### Table of density of states near the Fermi level and Fermi velocity for crystals of space group P4/mmm

This table covers 12 crystals of space group P4/mmm. For each it gives density of states near the Fermi level and Fermi velocity, as calculated with PW91 using FLEUR. All calculations start from structures relaxed with PBEsol.

| crystal | DOS within 0.2 eV of the Fermi level (states/eV per atom) | mean Fermi velocity (×10⁵ m/s) |
|---|---|---|
| NbAlCo2 | 0.713 | 3.891 |
| NbSF2 | 0.467 | 4.948 |
| HfTiN2 | 0.406 | 7.370 |
| NbGaNi2 | 0.680 | 4.491 |
| Hg2TeSe | 0.531 | 6.939 |
| PtRh | 1.721 | 3.993 |
| TaNbC2 | 0.334 | 8.605 |
| HfNbSi2 | 0.614 | 4.004 |
| ScNbGa2 | 0.672 | 2.986 |
| Fe3Pt | 0.966 | 2.552 |
| NaPb | 0.461 | 10.431 |
| NaAs | 0.294 | 11.031 |

In general, the higher the Fermi velocity, the lower the density of states near the Fermi level. Compare PtRh and ScNbGa2. The Fermi velocity is higher for PtRh (3.993 ×10⁵ m/s) than for ScNbGa2 (2.986 ×10⁵ m/s). The density of states near the Fermi level is higher for PtRh (1.721 states/eV per atom) than for ScNbGa2 (0.672 states/eV per atom). At 11.031 ×10⁵ m/s, the Fermi velocity of NaAs is the highest here. The Fermi velocity of Fe3Pt, 2.552 ×10⁵ m/s, is the lowest. PtRh and HfNbSi2 have nearly the same Fermi velocity, 3.993 ×10⁵ m/s and 4.004 ×10⁵ m/s. Their density of states near the Fermi level differs clearly, 1.721 states/eV per atom against 0.614 states/eV per atom.